Calculated minimum direct gaps for crystals that contain oxygen

For 7 crystals that contain oxygen I calculated the minimum direct gaps with MN15-L, using VASP. The results are in the table below. Structure relaxation was done earlier with r2SCAN, and I kept those structures here. The mean atomic mass needs no calculation and follows directly from each formula.

| crystal | structure | minimum direct gap (eV) | mean atomic mass (u) |
|---|---|---|---|
| Ba2ScTaO6 | Fm-3m | 3.987 | 60 |
| TiGeO4 | Pmmm | 2.483 | 31 |
| MgSO4 | Cmcm | 6.867 | 20 |
| BaO | rock salt | 2.000 | 77 |
| LiNbO3 | R3c | 4.333 | 30 |
| KNbO3 | R-3 | 4.742 | 36 |
| Ba2LaTaO6 | Fm-3m | 4.209 | 69 |

The largest minimum direct gap in the table belongs to MgSO4 (6.867 eV), the smallest to BaO (2.000 eV). I see a general tendency for a larger minimum direct gap to go with a lower mean atomic mass. Ba2LaTaO6 does not fit the trend. Compared with TiGeO4, its minimum direct gap is larger (4.209 eV against 2.483 eV), while its mean atomic mass is higher (69 u against 31 u).